The table below lists the Young's modulus and elastic constant C11 of 14 elemental crystals, all calculated with rSCAN in VASP 6.6.1.

| crystal | structure | Young's modulus (GPa) | C11 (GPa) |
|---|---|---|---|
| Li | fcc | 14.23 | 15.1 |
| Au | fcc | 60.28 | 172.3 |
| Sn | diamond | 62.57 | 66.2 |
| Ag | fcc | 84.37 | 127.6 |
| Pd | fcc | 118.48 | 218.0 |
| Ge | diamond | 131.50 | 127.3 |
| Si | diamond | 168.90 | 169.2 |
| Ta | bcc | 171.77 | 271.1 |
| Mo | bcc | 321.12 | 488.9 |
| Rh | fcc | 410.07 | 445.7 |
| Re | fcc | 480.29 | 585.5 |
| Ru | fcc | 484.38 | 502.9 |
| Ir | fcc | 583.53 | 626.2 |
| C | diamond | 1183.54 | 1123.1 |

If you sort the crystals by Young's modulus, the elastic constant C11 generally climbs along with it, if not at every single step. Ge goes against this: its Young's modulus is higher than that of Au (131.50 GPa against 60.28 GPa), yet its elastic constant C11 is lower (127.3 GPa against 172.3 GPa). Of all the crystals in the table, C has the highest elastic constant C11 at 1123.1 GPa, while Li has the lowest elastic constant C11 at 15.1 GPa.